### Ionisation energy, electron affinity and minimum direct gap of films with (11-20) faces that contain tin

For each of 10 films with (11-20) faces that contain tin, the workflow calculated the ionisation energy, electron affinity and minimum direct gap with r2SCAN, using the unnamed plane-wave code. The results are collected in the following table.

\begin{tabular}{lrrrrr}
\hline
crystal & crystal structure & film & ionisation energy (eV) & electron affinity (eV) & minimum direct gap (eV) \\
\hline
GeSn3(11-20) & P3m1 & 4.5 Å, H-capped & 5.46 & 2.9 & 2.73 \\
SiGe3Sn2(11-20) & P3m1 & 6.3 Å, H-capped & 4.80 & 3.3 & 1.66 \\
Si2GeSn(11-20) & R3m & 8.1 Å, H-capped & 4.71 & 3.4 & 1.33 \\
Li2SnN2(11-20) & P-3m1 & 6.5 Å & 4.53 & 3.4 & 1.23 \\
ZnSnSbAs(11-20) & R3m & 4.3 Å & 5.10 & 4.2 & 1.18 \\
SnPb3O6(11-20) & R-3 & 11.9 Å & 5.45 & 4.3 & 1.16 \\
Si3Sn(11-20) & R3m & 12.2 Å, H-capped & 4.64 & 3.6 & 1.09 \\
GeSn4Te4Se(11-20) & R3m & 6.5 Å & 4.80 & 4.1 & 0.79 \\
Si3Ge2SnC2(11-20) & P3m1 & 7.2 Å & 4.96 & 4.5 & 0.55 \\
NaSnP(11-20) & P6\_3mc & 9.8 Å & 3.87 & 3.5 & 0.45 \\
\hline
\end{tabular}

Of the crystals in the table, GeSn3(11-20) has the largest minimum direct gap, at 2.73 eV, and NaSnP(11-20) the smallest minimum direct gap, at 0.45 eV. In general, a larger minimum direct gap goes along with a smaller electron affinity in these crystals, with some exceptions. The tendency does not hold for SnPb3O6(11-20) and NaSnP(11-20). Here the crystal with the larger minimum direct gap is SnPb3O6(11-20) (1.16 eV against 0.45 eV), but the electron affinity of SnPb3O6(11-20) (4.3 eV) is larger than that of NaSnP(11-20) (3.5 eV).